Calculated density and mean nearest-neighbour distance of crystals that contain barium

For 12 crystals that contain barium, we worked out the density and mean nearest-neighbour distance. The method was CHGNet 0.3.0+D3(BJ), and the program was the chgnet package. The table shows the values. The mean atomic mass is not a calculated result. It follows from the formula.

| crystal | density (g/cm³) | mean nearest-neighbour distance (Å) | mean atomic mass (u) |
|---|---|---|---|
| BaO (NiAs type) | 6.042 | 2.764 | 77 |
| Ba2TiSnO6 (Pmm2) | 6.474 | 2.145 | 54 |
| Ba2Si (antifluorite) | 4.170 | 3.396 | 101 |
| Ba2LuRuO6 (Fm-3m) | 7.501 | 2.190 | 65 |
| Ba2CaWS6 (I4/m) | 4.713 | 2.551 | 69 |
| BaZrS3 (Pnma) | 4.380 | 2.660 | 65 |
| BaEuHfTiO6 (F-43m) | 7.638 | 2.165 | 61 |
| BaSrZr2O6 (Imm2) | 5.713 | 2.211 | 50 |
| Ba3In2O6 (I4/mmm) | 6.305 | 2.266 | 67 |
| BaSnO3 (cubic perovskite) | 7.008 | 2.253 | 61 |
| Ba3Cd2As4 (C2/m) | 5.929 | 2.864 | 104 |
| Ba2YGaTe5 (Cmc2_1) | 5.814 | 2.927 | 119 |

The mean nearest-neighbour distance and the density tend to move in opposite directions. A crystal with a larger mean nearest-neighbour distance usually has a lower density. BaO and BaSrZr2O6 go against this trend. The mean nearest-neighbour distance of BaO is larger (2.764 Å against 2.211 Å). But its density is higher (6.042 g/cm³ against 5.713 g/cm³). A similar mean nearest-neighbour distance does not mean a similar density. Ba2LuRuO6 and BaSrZr2O6 have 2.190 Å and 2.211 Å for mean nearest-neighbour distance. For density they have 7.501 g/cm³ and 5.713 g/cm³.